Density and mean nearest-neighbour distance of crystals of space group P4_2/mnm that contain oxygen

Here are calculated values for 11 crystals of space group P4_2/mnm that contain oxygen, covering density and mean nearest-neighbour distance, obtained with PBE using VASP 6.6.1. Unlike the other columns, the mean atomic mass is simply worked out from the formula.

| crystal | mean atomic mass (u) | density (g/cm³) | mean nearest-neighbour distance (Å) |
|---|---|---|---|
| Li3CuO3 | 19 | 3.165 | 1.885 |
| Ni2TeO6 | 38 | 6.129 | 1.935 |
| ZrO2 | 41 | 5.212 | 2.117 |
| Na3PtO2 | 49 | 4.762 | 2.175 |
| In2WO6 | 57 | 7.344 | 1.991 |
| K3PtO2 | 57 | 4.077 | 2.339 |
| Ta2ZnO6 | 58 | 8.145 | 2.009 |
| MgBi2O6 | 60 | 7.461 | 2.112 |
| CdO | 64 | 5.963 | 2.200 |
| Rb3PtO2 | 81 | 5.055 | 2.412 |
| Cs3PtO2 | 104 | 5.725 | 2.491 |

Cs3PtO2 has the largest mean nearest-neighbour distance in the table at 2.491 Å, while Li3CuO3 has the smallest at 1.885 Å. As a rough rule in this table, the mean atomic mass is higher for crystals whose mean nearest-neighbour distance is larger, although not every pair follows it. The trend breaks for Na3PtO2 relative to Ta2ZnO6, where a larger mean nearest-neighbour distance (2.175 Å rather than 2.009 Å) comes with a mean atomic mass that is lower, namely 49 u rather than 58 u. ZrO2 and In2WO6 also go against the trend: ZrO2 has the larger mean nearest-neighbour distance (2.117 Å against 1.991 Å), yet its mean atomic mass is lower, at 41 u compared with 57 u for In2WO6.